Entries: 12 films with (11-20) faces. Columns: work function and density of states near the Fermi level, as calculated with RPBE in VASP. Before these runs, all structures were relaxed using PBE.

```
crystal            crystal structure                    film  work function (eV)  DOS within 0.2 eV of the Fermi level (states/eV per atom)
CoAg(11-20)                  WC type                   6.8 Å                4.11                                                      1.037
ZrNbSiB(11-20)                   R3m                   6.8 Å                3.90                                                      0.763
NbN(11-20)                   WC type                   8.9 Å                3.92                                                      0.549
MoSiC2(11-20)                    R3m                   9.3 Å                4.43                                                      0.465
GaCuTe2(11-20)                  R-3m                   8.1 Å                4.65                                                      0.452
Li6Ga2InHg(11-20)                  –  9 Å, Hg at the surface                3.56                                                      0.373
Li6Ga2InCd(11-20)                  –  9 Å, Cd at the surface                3.58                                                      0.370
ZrTiCS(11-20)                    R3m                  10.0 Å                3.25                                                      0.364
Li3GaIn(11-20)                     –  9 Å, In at the surface                3.70                                                      0.304
BaSi2(11-20)               CdI2 type                  12.2 Å                2.87                                                      0.304
ScVC2(11-20)                    R-3m                   9.2 Å                3.32                                                      0.273
Li2F(11-20)                CdI2 type                   7.2 Å                2.66                                                      0.201
```

Crystals with a larger work function mostly have a higher density of states near the Fermi level. GaCuTe2(11-20) and ZrNbSiB(11-20) run against this: GaCuTe2(11-20) has the larger work function (4.65 eV against 3.90 eV), yet its density of states near the Fermi level is lower, 0.452 states/eV per atom against 0.763 states/eV per atom.